Overview of the calculated distance to the site's neighbours, density of states near the Fermi level, change in volume per atom and maximum atomic spin moment of point defects in crystals that contain titanium

The distance to the site's neighbours, density of states near the Fermi level, change in volume per atom and maximum atomic spin moment reported here for 6 point defects in crystals that contain titanium are calculated values. They were obtained with GPAW, using PBEsol.

| crystal | crystal structure | defect | mean distance to neighbours (Å) | DOS within 0.4 eV of the Fermi level (states/eV per atom) | change in volume (%) | max. spin moment of an atom (μB) |
|---|---|---|---|---|---|---|
| TiFe | CsCl type | 12.5% Co | 2.5360 | 0.5 | 0.2 | 0.30 |
| TiAu4 | I4/m | 16.7% V | 2.8564 | 0.5 | -0.1 | 1.97 |
| TiAl4Ag2Mo | P4/mmm | W-doped, cell of 32 atoms | 2.6747 | 0.7 | 0.2 | 0.79 |
| TiCoSi | P-62m | 16.7% Ru | 2.6486 | 0.7 | 2.1 | 0.10 |
| Ti3Fe5 | Im-3m | 16.7% Co | 2.4681 | 0.7 | -0.5 | 2.35 |
| TiMo | CsCl type | Mn-doped, cell of 32 atoms | 2.6517 | 1.4 | -0.8 | 1.06 |

The change in volume per atom ranges from -0.8 % for Mn-doped TiMo to 2.1 % for TiCoSi with 16.7% Ru. Where the maximum atomic spin moment is larger, the change in volume per atom is mostly smaller. Counter to this tendency, the change in volume per atom of TiAu4 with 16.7% V (-0.1 %) is larger than that of Mn-doped TiMo (-0.8 %), even though the maximum atomic spin moment of TiAu4 with 16.7% V is larger (1.97 μB vs 1.06 μB).